**Table of density of states near the Fermi level and formation energy for crystals of three elements**

The table below lists the density of states near the Fermi level and formation energy of 10 crystals of three elements, all of which I calculated with PBE in Quantum ESPRESSO 7.5.

| crystal | structure | DOS within 0.2 eV of the Fermi level (states/eV per atom) | formation energy (eV/atom) |
|---|---|---|---|
| NaCuAs | P6_3/mmc | 0.6 | −0.2036 |
| Mg3TeO2 | P-3m1 | 0.2 | −1.5904 |
| NiCuMo | P3m1 | 1.1 | 0.2014 |
| TaReB | Fmmm | 0.6 | −0.3834 |
| In3Pt2Sn | R3m | 0.4 | −0.4647 |
| NbAlRu2 | Heusler | 0.1 | −0.6473 |
| Ti2GaSi | Pmc2_1 | 0.7 | −0.5911 |
| Zr3Hf3N4 | C2/m | 0.4 | −1.4477 |
| Zn3In2Ni3 | Pmm2 | 0.5 | −0.0338 |
| MnRuP2 | Pmc2_1 | 0.6 | −0.6016 |

- Crystals with a higher formation energy mostly have a higher density of states near the Fermi level as well, though this is a tendency and not a strict rule.
- An example that breaks the pattern is Zn3In2Ni3 compared with Ti2GaSi. Its formation energy (−0.0338 eV/atom) is higher than that of Ti2GaSi (−0.5911 eV/atom), and still its density of states near the Fermi level (0.5 states/eV per atom) is lower than the 0.7 states/eV per atom of Ti2GaSi.
- A further exception in my data is In3Pt2Sn compared with MnRuP2. Although the formation energy of In3Pt2Sn is higher (−0.4647 eV/atom, against −0.6016 eV/atom for MnRuP2), its density of states near the Fermi level is lower, at 0.4 states/eV per atom compared with 0.6 states/eV per atom.